Comparing gap between filled and empty levels and defect formation energy in point defects in crystals that contain tin

Here we look at 10 point defects in crystals that contain tin. For each one, the table gives the gap between filled and empty levels and defect formation energy, calculated with PBE using CP2K 2026.2.

| crystal | crystal structure | defect | gap between filled and empty levels (eV) | defect formation energy (eV) |
|---|---|---|---|---|
| Hf2Sn2SeS7 | Cm | Hf vacancy, cell of 23 atoms | 0.07 | 6.04 |
| Si10GeSn | Cm | H interstitial, cell of 25 atoms | 0.00 | 1.27 |
| GeSn3O8 | P2/m | Ge-on-Sn antisite (site 1 of 2), cell of 24 atoms | 0.04 | 0.18 |
| SnPbSeS | Pmm2 | Pb-on-Sn antisite, cell of 32 atoms | 0.09 | -0.34 |
| Ti2SnPb3O9 | Pm | Pb vacancy (site 3 of 3), cell of 29 atoms | 0.47 | 3.91 |
| Si3SnC4 | P-43m | C-on-Si antisite, cell of 32 atoms | 1.76 | 4.26 |
| Hf2SiSnO8 | I-4m2 | Sn-on-Hf antisite (4-fold site), cell of 48 atoms | 2.69 | 6.95 |
| Si6Ge5Sn | P3m1 | Sn interstitial, cell of 37 atoms | 0.00 | 2.95 |
| SnO2 | P4_2/mnm | O interstitial, cell of 25 atoms | 0.47 | 4.59 |
| Zn2GeSnO6 | R3 | Li interstitial, cell of 41 atoms | 0.00 | -0.68 |

There is a tendency in the table: where the defect formation energy is higher, the gap between filled and empty levels is usually larger as well. It is a tendency, not a strict law, so some crystals may not follow it. The Sn interstitial in Si6Ge5Sn does not follow this pattern. Its defect formation energy of 2.95 eV is higher than the -0.34 eV of the Pb-on-Sn antisite in SnPbSeS, yet its gap between filled and empty levels, 0.00 eV, is smaller than that of the Pb-on-Sn antisite in SnPbSeS (0.09 eV). Taking the mean defect formation energy over the 4 crystals that contain germanium gives 0.93 eV. For the remaining crystals, the mean is 4.24 eV. The defects here are neutral, and their energies are given for atoms exchanged with the pure elements.